For 10 crystals that contain oxygen, we calculated the volume per atom and maximum atomic spin moment with PBEsol, using VASP 6.6.1. The results are collected in the table.

| crystal | volume per atom (Å³) | max. spin moment of an atom (μB) |
|---|---|---|
| FeRuO3 (R3c) | 9.750 | 2.76 |
| InFeO3 (R3m) | 10.702 | 2.44 |
| MnGeO3 (R3c) | 9.941 | 4.36 |
| MnH4Cl2O2 (C2/m) | 12.641 | 4.46 |
| Ba3Ru2SnO9 (P-3m1) | 13.200 | 1.27 |
| LiSmO2 (P6_3/mmc) | 15.767 | 5.01 |
| SrCaZrMnO6 (Pmmm) | 12.184 | 2.65 |
| Hf2MoGeO8 (Pmm2) | 10.322 | 1.39 |
| NbV2RuO8 (Cm) | 11.960 | 0.71 |
| FeAuO2 (C2/m) | 11.774 | 3.33 |

In this table, the maximum atomic spin moment and the volume per atom show no clear relation.

Whether all of these crystals can be made is not something these calculations can show. Some exist only as computed structures.